We calculated the band gap, lattice parameter a and density of 14 crystals with the cubic perovskite structure with rSCAN. The calculations were run in VASP. The results are in the table. Unlike the other columns, the mean atomic mass is not calculated. It is taken from the formula.

| crystal | mean atomic mass (u) | band gap (eV) | a (Å) | density (g/cm³) |
|---|---|---|---|---|
| CaZrO3 | 36 | 3.868 | 4.1082 | 4.3 |
| GeSnO3 | 48 | 2.089 | 4.0105 | 6.2 |
| SrZrO3 | 45 | 3.865 | 4.1445 | 5.3 |
| SrCoO3 | 39 | 0.000 | 3.7920 | 5.9 |
| KBiO3 | 59 | 0.000 | 4.2066 | 6.6 |
| HfPbO3 | 87 | 2.933 | 4.1148 | 10.3 |
| NbPbO3 | 70 | 0.000 | 4.0544 | 8.7 |
| KNbO3 | 36 | 1.835 | 4.0255 | 4.6 |
| TlPbI3 | 158 | 1.583 | 6.2608 | 5.4 |
| YAlO3 | 33 | 3.405 | 3.6742 | 5.5 |
| LaAgO3 | 59 | 0.000 | 4.0549 | 7.3 |
| SrNbO3 | 46 | 0.000 | 4.0333 | 5.8 |
| RbCdBr3 | 88 | 1.421 | 5.5087 | 4.3 |
| BaSnO3 | 61 | 1.450 | 4.1393 | 7.1 |

The lattice parameter a is largest for TlPbI3, at 6.2608 Å. It is smallest for YAlO3, at 3.6742 Å. Crystals with a higher mean atomic mass mostly have a larger lattice parameter a as well. This is a trend, not a strict rule. Compare NbPbO3 with SrZrO3. The mean atomic mass is higher for NbPbO3 (70 u) than for SrZrO3 (45 u). But the lattice parameter a of NbPbO3 (4.0544 Å) is smaller than that of SrZrO3 (4.1445 Å). GeSnO3 and CaZrO3 are also an exception. GeSnO3 has the higher mean atomic mass (48 u against 36 u), but its lattice parameter a is smaller (4.0105 Å against 4.1082 Å). We split the table into two groups. The 3 crystals that contain lead have a mean lattice parameter a of 4.8100 Å. The others average 4.1543 Å. HfPbO3 and RbCdBr3 have almost the same mean atomic mass, 87 u and 88 u. But their lattice parameter a is clearly different: 4.1148 Å for HfPbO3 and 5.5087 Å for RbCdBr3.